For this part of the report we calculated the density of states near the Fermi level and maximum atomic spin moment of 18 crystals that contain oxygen using LAK in VASP, and the results are collected in the table. All crystal structures come from an earlier relaxation with r2SCAN. The mean atomic mass column is simply worked out from each formula.

| crystal | structure | DOS within 0.2 eV of the Fermi level (states/eV per atom) | max. spin moment of an atom (μB) | mean atomic mass (u) |
|---|---|---|---|---|
| TiVO4 | I-4m2 | 0.546 | 1.1 | 27 |
| VMnO3 | R3c | 0.602 | 4.2 | 31 |
| TiNbO4 | I-4m2 | 0.415 | 0.5 | 34 |
| Sc2TiInO6 | R3 | 0.368 | 0.8 | 35 |
| RbV2SbO6 | I-42m | 0.357 | 1.1 | 41 |
| Sr2VO4 | I4/mmm | 0.275 | 1.0 | 41 |
| Sr2TiRuO6 | P4/mmm | 0.134 | 1.5 | 42 |
| Sr2NbRuO6 | P4/mmm | 0.190 | 0.9 | 47 |
| KLaRu2O6 | I-42m | 0.279 | 1.4 | 48 |
| La2TiFeO6 | Fm-3m | 0.247 | 3.8 | 48 |
| HfVO4 | P4/mmm | 0.091 | 1.1 | 49 |
| FeRuSb2O6 | Cm | 0.187 | 4.1 | 50 |
| Sr2WMoO6 | Fm-3m | 0.157 | 2.0 | 55 |
| Sr2TaRuO6 | P4/mmm | 0.195 | 0.8 | 55 |
| Ba2NbRuO6 | P4/mmm | 0.195 | 0.8 | 56 |
| Ba2NbRuO6 | Fm-3m | 0.335 | 0.8 | 56 |
| BiFeO3 | cubic perovskite | 0.307 | 4.1 | 63 |
| RuBiO3 | cubic perovskite | 0.570 | 0.9 | 72 |

For these crystals, the maximum atomic spin moment does not follow the density of states near the Fermi level in any obvious way. Although Sr2NbRuO6 and FeRuSb2O6 are very close in density of states near the Fermi level, at 0.190 states/eV per atom and 0.187 states/eV per atom, their maximum atomic spin moments of 0.9 μB and 4.1 μB are far apart.